### A look at mean nearest-neighbour distance, density and formation energy across crystals of space group F-43m

So what's in the table: 14 crystals of space group F-43m, with mean nearest-neighbour distance, density and formation energy for each, worked out using PBE in VASP.

| crystal | mean nearest-neighbour distance (Å) | density (g/cm³) | formation energy (eV/atom) |
|---|---|---|---|
| Cd2SeS | 2.605 | 4.996 | -0.620 |
| AlCu2Ag | 2.638 | 7.691 | -0.062 |
| VFeCoGe | 2.490 | 8.329 | -0.260 |
| ZrPd5 | 2.748 | 10.389 | -0.417 |
| NbNiCu2 | 2.580 | 8.747 | 0.006 |
| Li2CuSb | 2.748 | 5.175 | -0.432 |
| InBSF4 | 1.868 | 4.120 | -1.818 |
| CaZrHfPbO6 | 2.239 | 7.143 | -2.856 |
| TaRuGePbO6 | 2.160 | 8.557 | -1.469 |
| TiTaCuRu | 2.704 | 10.733 | -0.186 |
| InAu2Sn | 3.069 | 11.705 | 0.064 |
| BaSrTiNbO6 | 2.187 | 5.733 | -2.953 |
| SrCaDySbO6 | 2.204 | 5.760 | -2.526 |
| InBSeF4 | 1.891 | 4.598 | -1.888 |

Of all the crystals listed, InAu2Sn comes out with the highest formation energy, 0.064 eV/atom, while BaSrTiNbO6 has the lowest, -2.953 eV/atom. There's a general trend here: the larger the mean nearest-neighbour distance, the higher the formation energy, more or less. One exception is Li2CuSb against NbNiCu2: Li2CuSb has the larger mean nearest-neighbour distance (2.748 Å versus 2.580 Å), but its formation energy is lower, -0.432 eV/atom versus 0.006 eV/atom. Likewise, for CaZrHfPbO6 and InBSF4 the mean nearest-neighbour distance is larger for CaZrHfPbO6 (2.239 Å vs. 1.868 Å), while the formation energy of CaZrHfPbO6 is lower, -2.856 eV/atom against -1.818 eV/atom. With mean nearest-neighbour distance at 2.160 Å and 2.187 Å, TaRuGePbO6 and BaSrTiNbO6 are practically twins there, but not in formation energy, where they have -1.469 eV/atom and -2.953 eV/atom.

One caveat: whether all of these crystals can be made is not something this kind of calculation shows, and some exist only on paper.